Below are the density and mean nearest-neighbour distance of 6 crystals that contain vanadium. All values come from calculations with HSE06 in the unnamed code.

```
crystal	density (g/cm³)	mean nearest-neighbour distance (Å)
ScVB2O6 (R-3)	3.7	1.515
TiVC (P4/nmm)	5.4	2.002
TiVN (P4/nmm)	5.8	1.966
TiVAs (P4/nmm)	6.2	2.521
VMoN2 (P-6m2)	8.0	2.087
VW3 (Fm-3m)	16.6	2.697
```

Of all entries, VW3 shows the highest density and ScVB2O6 the lowest, with 16.6 g/cm³ and 3.7 g/cm³ respectively. Taken over the whole table, a larger mean nearest-neighbour distance is mostly found together with a higher density. The tendency does not hold for TiVN and TiVC. Of the two, TiVN has the higher density (5.8 g/cm³ against 5.4 g/cm³), while its mean nearest-neighbour distance is smaller: 1.966 Å against 2.002 Å.